This entry collects formation energy and mean nearest-neighbour distance of 7 crystals of three elements. We calculated everything with r2SCAN+SOC, using the unnamed plane-wave code. Mean atomic mass is worked out from the formula, not computed in the runs.

```
crystal   structure  formation energy (eV/atom)  mean nearest-neighbour distance (Å)  mean atomic mass (u)
Ti3MoC4      I4/mmm                       -0.84                               2.1525                    36
Nb6CN2        P-31m                       -0.92                               2.1696                    66
InCuSe2       I-42d                       -0.56                               2.4719                    84
LuTaS2        P-6m2                       -1.14                               2.5329                   105
CuSbS2         R-3m                       -0.14                               2.6195                    62
W4Si3Ge5       Imm2                        0.01                               2.6243                    99
InRuPb         Imma                        0.17                               2.7983                   141
```

Formation energy and mean nearest-neighbour distance tend to go up together here: where the formation energy is higher, the mean nearest-neighbour distance is mostly larger as well. Ti3MoC4 and LuTaS2 don't fit this. The formation energy of Ti3MoC4 is higher (-0.84 eV/atom vs. -1.14 eV/atom), but its mean nearest-neighbour distance of 2.1525 Å is smaller than the 2.5329 Å of LuTaS2. The formation energy of InRuPb is highest in the table at 0.17 eV/atom, while that of LuTaS2 is lowest at -1.14 eV/atom.